## Single layers and their ionisation energy and band gap

For 6 single layers, we calculated the ionisation energy and band gap with HSE03, running VASP. Here is what came out. All geometries come from an earlier relaxation with r2SCAN+rVV10.

| crystal | ionisation energy (eV) | band gap (eV) |
|---|---|---|
| PbO | 5.323 | 3.5 |
| NiH2O2 | 4.010 | 2.7 |
| ScInTe3 | 5.552 | 1.1 |
| MoTe2 | 5.125 | 1.4 |
| CrCoS2Br2 | 6.738 | 1.6 |
| Sb4Te3Se3 | 5.210 | 0.5 |

- PbO comes out on top for band gap with 3.5 eV, while Sb4Te3Se3 sits at the bottom with 0.5 eV.
- Knowing the ionisation energy of a crystal in this table tells us little about its band gap.
- If we take only the 3 crystals that contain tellurium, their mean band gap is 1.0 eV, while the rest of the table averages 2.6 eV.